The table below lists the band gap and maximum atomic spin moment of 15 crystals that contain manganese, as calculated with HSE06 in VASP. Before these calculations, the crystal structures had been relaxed with a different method, PBE. Unlike the other columns, the mean atomic mass comes from the formula of each crystal rather than from the calculations.

```
crystal      structure  band gap (eV)  mean atomic mass (u)  max. spin moment of an atom (μB)
ZrMn2SnO6           R3          3.399                    42                             4.555
MnNiCl4           Cmmm          2.799                    43                             4.528
Ti2MnNiO6           R3          2.769                    31                             4.523
K4MnZnTe4         I222          2.687                    79                             4.430
TiMnO3             R3c          2.677                    30                             4.543
K2MnTe2           Ibam          2.582                    78                             4.454
Ba3SrMn4O12      P-3m1          2.186                    46                             3.021
Ba3CaMn4O12      P-3m1          2.175                    43                             3.018
MnCdTe2           P3m1          1.558                   106                             4.527
ScMn2BiO6           R3          0.656                    46                             4.329
Mn3SnO           P-4m2          0.000                    60                             4.297
Mn4AlCuSe8       F-43m          0.000                    67                             4.219
BaSrMnCoO5        Pmmm          0.000                    47                             3.516
Mn3IrN           P-4m2          0.000                    74                             3.748
Mn6Zn2CN        P4/mmm          0.000                    49                             3.528
```

The comparison of ZrMn2SnO6 with MnCdTe2 shows that nearly equal maximum atomic spin moment (4.555 μB against 4.527 μB) can come with a clearly different band gap (3.399 eV against 1.558 eV). For most pairs of crystals in the table, the one whose maximum atomic spin moment is larger also has the larger band gap. The tendency does not hold for Mn3SnO and Ba3SrMn4O12. Here the crystal with the larger maximum atomic spin moment is Mn3SnO (4.297 μB against 3.021 μB), but the band gap of Mn3SnO (0.000 eV) is smaller than that of Ba3SrMn4O12 (2.186 eV).